# Crystals that contain chlorine and their calculated effective electron mass, volume per atom and density

Collected here are the effective electron mass, volume per atom and density of 7 crystals that contain chlorine. None of the values is taken from experiment, since each was obtained in an optB88-vdW calculation with SIESTA 5.4.2.

```json
[
  {"crystal": "K2BrCl", "structure": "C2/m", "electron mass (mₑ)": 0.4, "volume per atom (Å³)": 33.02, "density (g/cm³)": 2.433},
  {"crystal": "HfNCl", "structure": "R-3m", "electron mass (mₑ)": 1.0, "volume per atom (Å³)": 17.18, "density (g/cm³)": 7.343},
  {"crystal": "ZrGeCl6", "structure": "P-31m", "electron mass (mₑ)": 2.1, "volume per atom (Å³)": 28.04, "density (g/cm³)": 2.787},
  {"crystal": "ZrSnCl6", "structure": "P-31m", "electron mass (mₑ)": 2.0, "volume per atom (Å³)": 29.92, "density (g/cm³)": 2.932},
  {"crystal": "GeSnPb2Cl8", "structure": "P2/m", "electron mass (mₑ)": 0.5, "volume per atom (Å³)": 27.63, "density (g/cm³)": 4.455},
  {"crystal": "Rb5Br2Cl3", "structure": "Immm", "electron mass (mₑ)": 0.4, "volume per atom (Å³)": 37.76, "density (g/cm³)": 3.050},
  {"crystal": "ZnCd2Cl6", "structure": "C2/m", "electron mass (mₑ)": 0.4, "volume per atom (Å³)": 23.13, "density (g/cm³)": 4.011}
]
```

A general tendency emerges from the data, in that a lower density is usually found in crystals with a larger volume per atom. Not all crystals follow the trend, as Rb5Br2Cl3 and ZrGeCl6 show. The volume per atom is larger for Rb5Br2Cl3 (37.76 Å³ versus 28.04 Å³), but the density of Rb5Br2Cl3, 3.050 g/cm³, is higher than that of ZrGeCl6, 2.787 g/cm³.

Although Rb5Br2Cl3 has the larger volume per atom, it is the denser of the two, because its atoms are heavier on average: 69 u against 47 u for ZrGeCl6. As density is the mean atomic mass divided by the volume per atom, this difference in mass accounts for the result. At the upper end of the volume per atom values stands Rb5Br2Cl3 with 37.76 Å³, and at the lower end stands HfNCl with 17.18 Å³.